This table collects calculated values of density and band gap for 8 crystals that contain arsenic. The calculations used PBE as implemented in VASP.

```
crystal   structure  density (g/cm³)  band gap (eV)
AsTe2     CdI2 type             6.43           0.00
Sn2As2Se     P6/mmm             5.74           0.00
AsSe2          R-3m             5.27           0.00
Ga4Sb3As       Pmm2             5.23           0.02
GaBAs2        P-4m2             5.17           0.43
Al2GaAs3       P3m1             4.08           0.95
Ca3AsP        Pm-3m             2.47           0.18
Rb3AlAs2     P6/mmm             1.83           0.67
```

Where the band gap is larger, the density is usually lower. The tendency does not hold for GaBAs2 and Ca3AsP. Although the band gap is larger for GaBAs2, at 0.43 eV compared with 0.18 eV, its density of 5.17 g/cm³ is higher than the 2.47 g/cm³ of Ca3AsP. Volumes calculated with PBE are usually slightly larger than measured ones. As a result, the densities are slightly too low.